Below are the mean nearest-neighbour distance and density for 13 crystals of three elements. All values are my own calculations, done with PBE in CP2K.

```
crystal              mean nearest-neighbour distance (Å)  density (g/cm³)
La2Sc2Si3 (P-6m2)                                  2.708            3.669
LaAlSi (I4_1md)                                    2.725            4.668
CrWO6 (P4/n)                                       1.723            4.838
BaZrS2 (R-3m)                                      2.785            5.104
GaIn5As6 (Cm)                                      2.610            5.235
Li2HfV (Pmmm)                                      2.649            5.789
CdGeN2 (P2_1/c)                                    1.975            6.028
ZrSeO (P2_13)                                      2.310            6.111
GaInN2 (Pna2_1)                                    2.030            6.332
ZrPtSi2 (Pmc2_1)                                   2.569            8.489
TaNbC2 (P-6)                                       2.154           10.132
CoRu5Mo2 (Amm2)                                    2.656           11.348
Hf5GaSn3 (P6_3/mcm)                                2.862           11.445
```

In this set, knowing the mean nearest-neighbour distance of a crystal tells me little about its density. For GaIn5As6 I get a mean nearest-neighbour distance of 2.610 Å and for ZrPtSi2 one of 2.569 Å, so nearly the same. Their densities, 5.235 g/cm³ and 8.489 g/cm³, are clearly apart.